For 10 crystals that contain nickel, the band gap and maximum atomic spin moment were calculated with PBEsol+U, using VASP. The values are collected below. Before these calculations, the structures had been relaxed with PBEsol. Mean atomic masses are given for comparison. They follow from the formula and are not an output of the calculations.

\begin{tabular}{lrrrr}
\hline
crystal & structure & band gap (eV) & mean atomic mass (u) & max. spin moment of an atom (μB) \\
\hline
AlNiF5 & Immm & 4.8 & 25.81 & 1.88 \\
MgTi2NiO6 & R3 & 3.3 & 27.47 & 1.74 \\
KNiF3 & I4/mcm & 4.3 & 30.96 & 1.89 \\
NiF2 & rutile & 4.5 & 32.23 & 1.82 \\
ZnNi2O4 & I4\_1/a & 0.0 & 35.25 & 1.17 \\
ZnCdNi4O8 & F-43m & 0.0 & 38.61 & 1.34 \\
CdNi2O4 & I4\_1/a & 0.4 & 41.97 & 1.10 \\
La2VNiO6 & P4/mmm & 0.0 & 48.34 & 1.63 \\
Pr2TiNiO6 & Fm-3m & 0.0 & 48.44 & 2.02 \\
GdNi5 & P6/mmm & 0.0 & 75.12 & 6.94 \\
\hline
\end{tabular}

There is no clear connection here between the band gap and the maximum atomic spin moment. The largest maximum atomic spin moment in the set belongs to GdNi5 at 6.94 μB, the smallest to CdNi2O4 at 1.10 μB.